**Maximum atomic spin moment and maximum gap near the Fermi level across point defects in crystals that contain oxygen**

Using SIESTA 5.4.2 with RPBE, we computed the maximum atomic spin moment and maximum gap near the Fermi level of 9 point defects in crystals that contain oxygen. The table summarizes the results. The structures had been relaxed beforehand with PBE.

```
crystal,crystal structure,defect,max. spin moment of an atom (μB),max. gap near the Fermi level (eV)
CaWO4,I4_1/a,"Nb-doped, cell of 24 atoms",0.18,3.768
SiGeN2O,Cm,25% Bi,0.28,2.425
YTaO4,P2_1,"Y interstitial, cell of 25 atoms",0.36,1.992
LuScSi2O7,C2,"F-doped, cell of 33 atoms",0.36,4.655
ZrO2,Ccce,"12.5% N, −3.6% biaxial strain in the (110) plane",0.61,2.347
NaSbO3,Fd-3m,"Sb vacancy, cell of 39 atoms",0.72,0.651
Sc2Si2O7,C2/m,"Ti-doped, cell of 55 atoms",0.88,3.237
LiBiO3,R-3c,16.7% N,0.99,1.782
V2Mn2O7,C2/m,"V vacancy, cell of 32 atoms",4.49,0.649
```

Of all entries, the V vacancy in V2Mn2O7 has the largest maximum atomic spin moment, at 4.49 μB, and Nb-doped CaWO4 the smallest, at 0.18 μB. Crystals with a larger maximum atomic spin moment tend to have a smaller maximum gap near the Fermi level. Compare Ti-doped Sc2Si2O7 and the Y interstitial in YTaO4: Ti-doped Sc2Si2O7 has the larger maximum atomic spin moment, 0.88 μB against 0.36 μB, yet its maximum gap near the Fermi level of 3.237 eV is larger than the 1.992 eV found for the Y interstitial in YTaO4.